# Table of lattice parameter a, band gap and formation energy for crystals with the zinc-blende structure that contain sulfur

This data set lists the lattice parameter a, band gap and formation energy of 6 crystals with the zinc-blende structure that contain sulfur. All values were calculated with LDA in CP2K.

```
crystal   a (Å)  band gap (eV)  formation energy (eV/atom)
HS       4.3095            0.0                       0.475
MgS      5.6406            3.1                      −1.435
CdS      5.8014            0.9                      −0.667
CuS      5.0935            0.0                      −0.351
ZnS      5.3091            2.1                      −0.946
SnS      6.3529            0.0                      −0.108
```

There is a broad tendency for a larger band gap to go with a lower formation energy.